Computed effective electron mass and band gap of selected crystals that contain oxygen

Listed here are 7 crystals that contain oxygen with their effective electron mass and band gap. I obtained every value from r2SCAN calculations run in VASP. All structures used here had first been relaxed with PBEsol.

| crystal | structure | electron mass (mₑ) | band gap (eV) |
|---|---|---|---|
| Lu2TaNbO8 | P2 | 4.0 | 3.987 |
| ZrHfSi2O8 | I-4m2 | 2.1 | 5.402 |
| AgMo2BiO8 | I-4 | 1.6 | 2.275 |
| Lu2YScO6 | P4/mmm | 1.2 | 0.872 |
| LaIn2BiO6 | R32 | 0.6 | 2.283 |
| Al8C4S3O | R3m | 0.4 | 0.729 |
| SrZnO2 | P4/mmm | 0.1 | 0.410 |

At the top end of band gap is ZrHfSi2O8 with 5.402 eV. At the bottom end is SrZnO2 with 0.410 eV. Crystals with a larger effective electron mass mostly have a larger band gap as well. The tendency does not hold for Lu2TaNbO8 and ZrHfSi2O8. Although Lu2TaNbO8 has the larger effective electron mass, 4.0 mₑ compared with 2.1 mₑ, its band gap of 3.987 eV is smaller than the 5.402 eV of ZrHfSi2O8.